A table of density of states near the Fermi level and mean nearest-neighbour distance for crystals of two elements

The table lists the density of states near the Fermi level and mean nearest-neighbour distance of 15 crystals of two elements, calculated with revPBE in ABINIT.

```
crystal             DOS within 0.2 eV of the Fermi level (states/eV per atom)  mean nearest-neighbour distance (Å)
MgAg (CsCl type)                                                         0.29                               2.9190
MgAu (CsCl type)                                                         0.29                               2.8865
ZrW2 (cubic Laves)                                                       0.47                               2.8719
TaMo (CsCl type)                                                         0.66                               2.8073
MgPd (CsCl type)                                                         0.42                               2.7864
TaV2 (cubic Laves)                                                       1.38                               2.6816
AlRh (CsCl type)                                                         0.29                               2.6113
MoSi2 (I4/mmm)                                                           0.09                               2.6100
GaP (rock salt)                                                          0.57                               2.5962
BeAl (WC type)                                                           0.40                               2.5699
NbP (NiAs type)                                                          0.45                               2.5549
NbP (WC type)                                                            0.27                               2.5548
BeAl (R-3m)                                                              0.28                               2.5228
NbN (WC type)                                                            0.11                               2.2432
WN (WC type)                                                             0.53                               2.2084
```

The mean nearest-neighbour distance does not follow the density of states near the Fermi level in any clear way for these crystals. The density of states near the Fermi level of TaV2, 1.38 states/eV per atom, is the highest value in the table, and that of MoSi2, 0.09 states/eV per atom, is the lowest.